Calculations with PBEsol in SIESTA give the minimum direct gap, electron affinity and ionisation energy of the 9 films with (001) faces listed in the table below. A word on the structures: they were relaxed with PBE before the calculations reported here.

| crystal | crystal structure | film | minimum direct gap (eV) | electron affinity (eV) | ionisation energy (eV) |
|---|---|---|---|---|---|
| HfSnO4(001) | P2_1/c | 5.4 Å | 2.23 | 4.510 | 6.743 |
| SrMgS2(001) | – | 12 Å, Mg at the surface | 1.86 | 4.062 | 5.825 |
| ZnWO4(001) | P2/c | 5.0 Å | 3.77 | 3.898 | 7.669 |
| CaWO4(001) | I4_1/a | 11.5 Å | 3.82 | 3.623 | 7.438 |
| MgSiO3(001) | Pnma | 9.7 Å | 3.33 | 3.407 | 6.705 |
| NaSb(001) | P2_1/c | 11.2 Å | 0.89 | 2.457 | 3.247 |
| SrLaI4(001) | C2/c | 12.4 Å | 0.41 | 2.303 | 2.691 |
| PbSeO3(001) | P2_1/m | 6.4 Å | 3.77 | 2.222 | 5.919 |
| CsGaS2(001) | C2/c | 5.5 Å | 3.08 | 1.650 | 4.714 |

The largest minimum direct gap in the table belongs to CaWO4(001) (3.82 eV), the smallest to SrLaI4(001) (0.41 eV). A larger minimum direct gap mostly goes together with a higher ionisation energy in this table, although some crystals depart from this. Compare PbSeO3(001) with HfSnO4(001). The minimum direct gap is 3.77 eV for PbSeO3(001) and 2.23 eV for HfSnO4(001), so that of PbSeO3(001) is larger. Even so, the ionisation energy of PbSeO3(001), 5.919 eV, is lower than that of HfSnO4(001), 6.743 eV. Taking the 5 crystals that contain oxygen on their own, we find a mean minimum direct gap of 3.38 eV. For the remaining crystals the mean is 1.56 eV.